Crystals that contain tin compared by bulk modulus, volume per atom and minimum optical phonon frequency

The 15 crystals that contain tin in this table are compared by bulk modulus, volume per atom and minimum optical phonon frequency. The calculations used PET-OMat-S and were run in UPET 0.3.1.

| crystal | structure | bulk modulus (GPa) | volume per atom (Å³) | min. optical phonon at Γ (cm⁻¹) |
|---|---|---|---|---|
| CuAg2Sn | P2_1/m | 83 | 17.871 | 59 |
| Sn5Bi | R-3m | 34 | 31.721 | 37 |
| CuAgAuSn | Pmmm | 89 | 17.875 | 40 |
| Si6SnC | Cm | 90 | 18.766 | 77 |
| GeSn6C5 | Cm | 94 | 18.258 | 62 |
| Y2ZnPdSn4 | P4/mmm | 65 | 23.027 | 43 |
| Zn4SnS5 | R3m | 61 | 21.462 | 37 |
| Ge3Sn2S5 | C2/m | 46 | 22.213 | -95 |
| Ni3PdSi2Sn2 | Pm | 118 | 15.643 | 74 |
| Ni2CuAg3Sn2 | Amm2 | 101 | 16.358 | 58 |
| Mn3Cu3Sn2 | P4mm | 100 | 14.592 | 94 |
| FeMoSn | P6_3/mmc | 148 | 15.769 | -46 |
| ZrSn3Se8 | R-3m | 32 | 27.767 | 31 |
| ZrHfSn | P-62m | 111 | 22.785 | 55 |
| SnPbSeO2 | P4/mmm | 85 | 18.925 | -137 |

As a rule, a larger volume per atom goes with a lower bulk modulus, though not in every case. Compare ZrHfSn (volume per atom 22.785 Å³, bulk modulus 111 GPa) with CuAg2Sn (volume per atom 17.871 Å³, bulk modulus 83 GPa). The volume per atom is larger for ZrHfSn, but the bulk modulus is higher, contrary to the tendency. The volume per atom is largest for Sn5Bi (31.721 Å³) and smallest for Mn3Cu3Sn2 (14.592 Å³). Negative entries in the phonon table stand for imaginary frequencies, which indicate that the structure is unstable in the given form.